Density and mean nearest-neighbour distance across crystals that contain tungsten

This table brings together 11 crystals that contain tungsten and reports their density and mean nearest-neighbour distance, which we compute with PET-OMat-S in UPET.

| crystal | structure | density (g/cm³) | mean nearest-neighbour distance (Å) |
|---|---|---|---|
| AgW4 | I4/mmm | 16.93 | 2.73 |
| W2C | P-31m | 16.58 | 2.12 |
| W3Si4Ge2 | Fmm2 | 10.49 | 2.62 |
| AlCo4W | F-43m | 10.47 | 2.45 |
| NiWPb2O6 | Fm-3m | 9.58 | 2.14 |
| Nb5Cr4W | P4/mmm | 9.22 | 2.71 |
| VWC2 | P3m1 | 8.79 | 1.98 |
| HfWO5 | Pmma | 8.06 | 1.94 |
| Mg2WB6 | P6/mmm | 5.92 | 1.98 |
| MgW2P2O10 | P1 | 5.17 | 1.68 |
| WSiO4 | F-43m | 3.29 | 1.68 |

As a rule, the crystals with the higher density also show the larger mean nearest-neighbour distance. Compare W2C with Nb5Cr4W: the density of W2C, 16.58 g/cm³, exceeds that of Nb5Cr4W, 9.22 g/cm³, yet the mean nearest-neighbour distance of W2C, 2.12 Å, is smaller than the 2.71 Å of Nb5Cr4W.